### Effective hole mass and band gap of crystals of space group P-4m2

Listed below are the effective hole mass and band gap of 7 crystals of space group P-4m2, as calculated with PBEsol in FLEUR. The crystal structures had been relaxed with PBE before these calculations. Keep in mind that the mean atomic mass comes from the chemical formula, not from the calculations.

```
crystal  hole mass (mₑ)  band gap (eV)  mean atomic mass (u)
ScNbO4             1.40           1.86                  33.6
Al2SbAs            0.17           0.60                  62.7
MgZnSe2            0.34           1.61                  61.9
YTaO4              1.45           2.37                  55.6
GaAlN2             0.50           2.60                  31.2
Cd2TeS             0.13           0.34                  96.1
LaTaO4             6.25           2.04                  64.0
```

- Looking at the effective hole mass column, the values range from 0.13 mₑ for Cd2TeS up to 6.25 mₑ for LaTaO4.
- Crystals with a larger band gap mostly have a larger effective hole mass as well.
- An exception: GaAlN2 has a band gap of 2.60 eV and LaTaO4 one of 2.04 eV, so the band gap of GaAlN2 is larger. Even so, the effective hole mass of GaAlN2 (0.50 mₑ) is smaller than that of LaTaO4 (6.25 mₑ).
- The mean effective hole mass is 3.03 mₑ for the 3 crystals that contain oxygen and 0.29 mₑ for all others.